We used VASP with r2SCAN to calculate the volume per atom and net spin moment per atom of 9 crystals of space group P-6m2. The table shows what came out.

```
crystal    volume per atom (Å³)  net moment per atom (μB)
NbCrN2                    9.626                     0.228
FeCo2                    11.118                     2.077
Co6NiPt                  11.363                     1.497
Mn4AsC2Cl                12.184                     1.361
Ti6VSiC4                 12.313                     0.101
Co4PtGe                  12.423                     1.175
Fe6NiPt                  12.574                     2.340
Ti6CrAlC4                12.643                     0.196
Fe2CoPt                  12.960                     2.067
```

- For these crystals, the net spin moment per atom does not follow the volume per atom in any obvious way.
- The net spin moment per atom ranges from 0.101 μB for Ti6VSiC4 up to 2.340 μB for Fe6NiPt.
- Mn4AsC2Cl (12.184 Å³) and Ti6VSiC4 (12.313 Å³) hardly differ in volume per atom. Their net spin moments per atom, however, are 1.361 μB and 0.101 μB.